We calculated the lattice parameter a and density for 6 crystals with the half-Heusler structure that contain silicon using RPBE in VASP 6.6.1, and the results are gathered in the table. The mean atomic mass in the table is taken from the formula, not from the calculations.

| crystal | mean atomic mass (u) | a (Å) | density (g/cm³) |
|---|---|---|---|
| PtWSi | 135.67 | 5.9600 | 12.770 |
| PdWSi | 106.12 | 5.9275 | 10.153 |
| RuWSi | 104.33 | 5.8480 | 10.395 |
| WMoSi | 102.62 | 6.0110 | 9.415 |
| GaAuSi | 98.26 | 6.1527 | 8.406 |
| GaAgSi | 68.56 | 6.1774 | 5.795 |

Looking down the table, you will see that a higher density mostly comes with a higher mean atomic mass, although not in every case. Compare PdWSi with RuWSi. The mean atomic mass is 106.12 u for PdWSi and 104.33 u for RuWSi, so PdWSi has the higher mean atomic mass. Even so, its density is lower: 10.153 g/cm³ against 10.395 g/cm³.

Density is the mean atomic mass divided by the volume per atom. With the mass in u and the volume in Å³, multiplying by 1.6605 gives g/cm³. The density spans a range from 5.795 g/cm³ for GaAgSi up to 12.770 g/cm³ for PtWSi, which mark the lowest and highest values in the set.